# Point defects in crystals that contain germanium compared by change in volume per atom and distance to the site's neighbours

For 13 point defects in crystals that contain germanium, the change in volume per atom and distance to the site's neighbours were calculated with SevenNet-l3i5 using SevenNet, and the results are collected below.

```
crystal,crystal structure,defect,change in volume (%),mean distance to neighbours (Å)
VGe3,Pm-3n,12.5% Hf,2.058,2.984
Ge5Sn7,Cm,7.14% As,-0.623,2.682
Ge2Sn,P3m1,"In-doped, cell of 24 atoms",0.039,2.652
Ge3Sn,P6_3mc,4.17% Ga,-0.394,2.530
Si2Ge,P-3m1,"As-doped, cell of 24 atoms",0.205,2.500
Si7Ge3,Cm,"Al-doped, cell of 30 atoms",0.838,2.466
Zn2SiGeAs4,I-4,"Fe-doped, cell of 32 atoms",-1.363,2.279
SiGeSnN4,Pm,"Bi-doped, cell of 28 atoms",5.176,2.154
SiGe2SnO8,Cmm2,12.5% Ga,0.365,1.992
Si3GeO8,Cmmm,12.5% N,2.155,1.821
GeO2,P3_221,16.7% Al,2.288,1.758
MgGeN2,P3m1,"Fe-doped, +2% biaxial strain in the (0001) plane, cell of 36 atoms",-0.639,1.709
Si2GeO6,C2,12.5% B,-3.457,1.480
```

The change in volume per atom does not follow the distance to the site's neighbours in any clear way here. Of all the crystals listed, VGe3 with 12.5% Hf comes out with the largest distance to the site's neighbours (2.984 Å), while Si2GeO6 with 12.5% B has the smallest (1.480 Å). Averaged over the 4 crystals that contain oxygen, the distance to the site's neighbours is 1.763 Å. For the rest it is 2.440 Å.